**Bulk modulus and volume per atom for a set of crystals of space group Immm**

Here are 15 crystals of space group Immm with their bulk modulus and volume per atom. None of these numbers were measured. They come from PET-MAD-S 1.6 calculations run in UPET. The mean atomic mass is simply worked out from the chemical formula, not from the calculations.

| crystal | bulk modulus (GPa) | volume per atom (Å³) | mean atomic mass (u) |
|---|---|---|---|
| Pb3Se2S | 50 | 28.63 | 135.3 |
| GaIn2Se3 | 45 | 23.88 | 89.4 |
| Na9SbP2 | 25 | 22.39 | 32.6 |
| Cd7Se5S2 | 69 | 22.13 | 89.0 |
| BaCa2F6 | 75 | 15.49 | 36.8 |
| Y2Sc2InN5 | 170 | 12.97 | 45.3 |
| Y2AlN3 | 170 | 12.73 | 41.1 |
| Zr3CN2 | 215 | 12.45 | 52.3 |
| Sc3In2N5 | 191 | 11.80 | 43.5 |
| Sc6InN7 | 195 | 11.46 | 34.5 |
| HfTi2CN2 | 245 | 10.53 | 52.4 |
| HfTi2N3 | 237 | 10.32 | 52.7 |
| HfSiGe2O8 | 234 | 9.79 | 40.0 |
| SiGe2SnO8 | 233 | 9.65 | 35.0 |
| TiV2C3 | 233 | 9.31 | 31.0 |

The bulk modulus ranges from 25 GPa for Na9SbP2 up to 245 GPa for HfTi2CN2. Crystals with a larger volume per atom mostly have a lower bulk modulus. The rule is not strict, though. Not every crystal fits. HfTi2CN2 has a larger volume per atom than TiV2C3, 10.53 Å³ against 9.31 Å³. Yet its bulk modulus is higher, 245 GPa against 233 GPa. Likewise, compare Pb3Se2S with Na9SbP2. The volume per atom is 28.63 Å³ for Pb3Se2S and 22.39 Å³ for Na9SbP2. The bulk modulus is 50 GPa for Pb3Se2S and 25 GPa for Na9SbP2. Here the crystal with the larger volume per atom has the bulk modulus that is higher. 3 crystals in the table contain selenium. Their mean bulk modulus is 55 GPa. For the rest, it is 185 GPa.